Change in volume per atom and distance to the site's neighbours of point defects in crystals that contain tellurium

Listed here are the change in volume per atom and distance to the site's neighbours of 14 point defects in crystals that contain tellurium. All values were obtained from r2SCAN+rVV10 calculations run in the unnamed code.

```
crystal    crystal structure                                                                defect  change in volume (%)  mean distance to neighbours (Å)
PbTe               rock salt                                            Sb-doped, cell of 32 atoms                −1.011                           3.1568
GeAs2Te4                R-3m                                                                25% Bi                 3.915                           3.1261
Hf3Te2                I4/mmm                                                               3.7% Ti                −0.548                           3.0580
Ge4SnTe4S                R3m                                                                25% Br                −2.462                           2.9889
PtTe2              CdI2 type                                            Sb-doped, cell of 27 atoms                 2.938                           2.9139
NbWTe2Se2              P-6m2                                                              12.5% Sb                −0.956                           2.9011
LiGaTe2                  R3m                                                              14.3% Hg                 2.004                           2.8417
MnGe2Te4                R-3m                                            Fe-doped, cell of 28 atoms                −0.651                           2.7365
MoTe2               P6_3/mmc                                            Cu-doped, cell of 24 atoms                 0.840                           2.7190
MgTe                wurtzite                                            Fe-doped, cell of 48 atoms                −0.629                           2.6681
CdTe                wurtzite                                                              5.56% Ge                −1.270                           2.6249
SiTe2              CdI2 type                                            Ni-doped, cell of 27 atoms                −1.599                           2.6050
MoTeS                    R3m                                                                25% As                −0.525                           2.5225
WMoTe2S2               P-6m2  Cr-doped, −1.6% biaxial strain in the (0001) plane, cell of 24 atoms                −0.533                           2.3947
```

Within this table, change in volume per atom cannot be predicted from distance to the site's neighbours in any evident way.